# Crystals of four elements: Poisson's ratio, bulk modulus and Young's modulus

The Poisson's ratio, bulk modulus and Young's modulus shown below were not measured but calculated, with PET-OMAD-S in UPET, for 12 crystals of four elements.

| crystal | structure | Poisson's ratio | bulk modulus (GPa) | Young's modulus (GPa) |
|---|---|---|---|---|
| LaAg2PS4 | C2/m | 0.34 | 68.35 | 65.81 |
| Hg2BiSbAs2 | Pc | 0.31 | 20.55 | 23.88 |
| Sc2Al3In3N8 | Cmm2 | 0.33 | 155.57 | 157.30 |
| AlB4SbAs4 | Cm | 0.22 | 107.36 | 178.13 |
| SrCaCd4P4 | C2/m | 0.24 | 55.82 | 85.64 |
| Hf4NbC3N2 | Imm2 | 0.22 | 249.23 | 411.86 |
| Ti2WSi3Ge3 | C2 | 0.21 | 151.31 | 262.48 |
| MgPb2TeSe2 | Immm | 0.27 | 48.78 | 66.29 |
| Mg3Cd3Se5S | P3m1 | 0.38 | 49.74 | 36.98 |
| NbMo2CN2 | P3m1 | 0.27 | 316.69 | 428.64 |
| Cd2HgSeS2 | Imm2 | 0.38 | 56.41 | 41.09 |
| BaZnAsF | P4/nmm | 0.27 | 51.46 | 72.32 |

In most cases, the crystal with the higher Young's modulus of a pair is also the one whose Poisson's ratio is lower, so one property tends to fall as the other rises. An exception can be found in Sc2Al3In3N8 and MgPb2TeSe2. With 157.30 GPa, Sc2Al3In3N8 has a higher Young's modulus than MgPb2TeSe2 with 66.29 GPa, yet its Poisson's ratio (0.33) is higher than the Poisson's ratio of MgPb2TeSe2 (0.27).

LaAg2PS4 and MgPb2TeSe2 are close in Young's modulus, at 65.81 GPa and 66.29 GPa, but they differ clearly in Poisson's ratio, which is 0.34 for LaAg2PS4 and 0.27 for MgPb2TeSe2. Among the crystals listed, 3 contain sulfur. Their Poisson's ratio averages 0.37, compared with 0.26 for the others.

We should add that calculations alone do not show whether all of these crystals can be made. Several of them are so far purely theoretical.